Calculated values (PBEsol+D3, GPAW) of the volume per atom and density are tabulated for 11 elemental crystals.

```
crystal,structure,volume per atom (Å³),density (g/cm³)
Ni,fcc,10.2,10
Cu,I4/mmm,11.0,10
Cu,P6_3/mmc,11.0,10
Zn,hcp,13.6,8
Ti,P6/mmm,15.8,5
Ag,fcc,16.0,11
Ge,Cmcm,17.9,7
Au,Pm-3m,19.2,17
Sn,bcc,25.3,8
Sb,bcc,25.5,8
Pb,bcc,28.7,12
```

No tendency linking the volume per atom to the density can be made out from these values. The mean atomic mass in u, divided by the volume per atom in Å³ and multiplied by 1.6605, gives the density in g/cm³. The highest density in the table is found for Au (17 g/cm³), the lowest for Ti (5 g/cm³).